## Distance to the site's neighbours, change in volume per atom and substitution energy across germanium-doped crystals

For 14 germanium-doped crystals we have calculated the distance to the site's neighbours, change in volume per atom and substitution energy with PBEsol, using GPAW 26.7.0, and the results are collected in the following table.

```
crystal     crystal structure                                                                defect  mean distance to neighbours (Å)  change in volume (%)  substitution energy (eV)
AlBN2                    P3m1                                            Ge-doped, cell of 36 atoms                            1.856                  4.09                     2.534
GaCuS2                  I-42d                                            Ge-doped, cell of 32 atoms                            2.415                  0.99                     1.709
Si5Sn                    Fmm2                                            Ge-doped, cell of 36 atoms                            2.425                  0.35                     0.007
Al2AsP                    R3m  Ge-doped, +0.5% biaxial strain in the (0001) plane, cell of 28 atoms                            2.450                 -0.15                     1.719
AlGa2As3                 P3m1                                            Ge-doped, cell of 24 atoms                            2.451                  0.33                     1.552
In2CuS4                spinel                                            Ge-doped, cell of 28 atoms                            2.454                 -1.53                     0.248
GaCu2Bi                 P-6m2                                            Ge-doped, cell of 32 atoms                            2.480                 -2.20                    -0.163
GaInAs2                  P3m1                                            Ge-doped, cell of 36 atoms                            2.541                 -0.05                     1.123
GaCuSe2                 I-42d                                            Ge-doped, cell of 32 atoms                            2.546                  0.96                     1.428
Al3BAs4                  Amm2                                            Ge-doped, cell of 32 atoms                            2.578                  3.15                    -1.050
Ga3Sb2As                 Imm2                                            Ge-doped, cell of 30 atoms                            2.625                  0.75                     1.037
V6GaSi                   Pm-3                                            Ge-doped, cell of 32 atoms                            2.632                 -0.17                    -0.784
Li2Ga2InAs               P3m1                                            Ge-doped, cell of 36 atoms                            2.742                  0.07                     0.235
Li15Si4                 I-43d                                            Ge-doped, cell of 38 atoms                            2.762                  0.28                    -0.429
```

In most cases, a crystal with a higher substitution energy has a smaller distance to the site's neighbours, though this should be read as a tendency rather than a strict rule. Looking closely, Ge-doped GaCuSe2 and Ge-doped Si5Sn do not fit the pattern. The substitution energy is 1.428 eV for Ge-doped GaCuSe2 and 0.007 eV for Ge-doped Si5Sn, while the distance to the site's neighbours is 2.546 Å for Ge-doped GaCuSe2 and 2.425 Å for Ge-doped Si5Sn, so the distance to the site's neighbours of Ge-doped GaCuSe2 is larger. The crystals Ge-doped Ga3Sb2As and Ge-doped GaCu2Bi also go against the tendency. With 1.037 eV against -0.163 eV, Ge-doped Ga3Sb2As has the higher substitution energy of the two, but its distance to the site's neighbours (2.625 Å) is larger than the 2.480 Å of Ge-doped GaCu2Bi. If we separate out the 3 crystals that contain silicon, their mean substitution energy comes to -0.402 eV, compared with 0.943 eV for the others.